The band gaps given here for 12 crystals of space group R3m that contain chlorine came from r2SCAN calculations run in GPAW. The mean atomic mass was worked out from the formula and was not part of the computed results.

```
crystal	mean atomic mass (u)	band gap (eV)
RbSe3Cl	71.6	1.102
RbYBr2Cl2	67.5	4.549
Cs3RbLi2In2Cl12	57.7	3.973
Cu3TeS3Cl	56.2	1.068
K2SeBr3Cl3	55.9	2.244
CsRbLiInCl6	55.3	3.975
Na2Zr3Cl8	46.4	0.642
RbS3Cl	43.4	1.754
NaAsNCl	36.8	1.336
Na2Ti3Cl8	36.4	0.601
RbClO3	33.8	5.583
KClO3	24.5	5.437
```

In this set, the band gap did not follow the mean atomic mass in any clear way. Of the crystals in the table, 3 contain sodium. Their mean band gap was 0.860 eV, against 3.298 eV for the others. A close match in mean atomic mass (56.2 u for Cu3TeS3Cl, 55.3 u for CsRbLiInCl6) did not carry over to the band gap, which was 1.068 eV and 3.975 eV respectively.